### Calculated density, band gap and volume per atom of crystals of space group Cmcm that contain fluorine

For 6 crystals of space group Cmcm that contain fluorine, we collect here the density, band gap and volume per atom as obtained from r2SCAN calculations carried out in the unnamed plane-wave code. The mean atomic mass listed in the table follows from the formula alone and was not computed.

\begin{tabular}{lrrrr}
\hline
crystal & mean atomic mass (u) & density (g/cm³) & band gap (eV) & volume per atom (Å³) \\
\hline
LiCu2F5 & 28.63 & 3.97 & 0.76 & 11.970 \\
RbBF4 & 28.71 & 2.65 & 8.44 & 18.008 \\
BaAsF & 77.08 & 5.33 & 0.00 & 24.019 \\
AgBF4 & 32.45 & 4.03 & 3.67 & 13.358 \\
NaMgF3 & 20.86 & 3.18 & 7.91 & 10.903 \\
NaBF4 & 18.30 & 2.62 & 9.11 & 11.609 \\
\hline
\end{tabular}

In most cases, a crystal with a larger band gap than another has a lower density. Among the departures from this tendency is AgBF4. Its band gap of 3.67 eV exceeds the 0.76 eV of LiCu2F5, whereas its density (4.03 g/cm³) is higher than the 3.97 g/cm³ found for LiCu2F5. For the 3 entries that contain boron, the mean band gap comes to 7.07 eV. The other entries average 2.89 eV.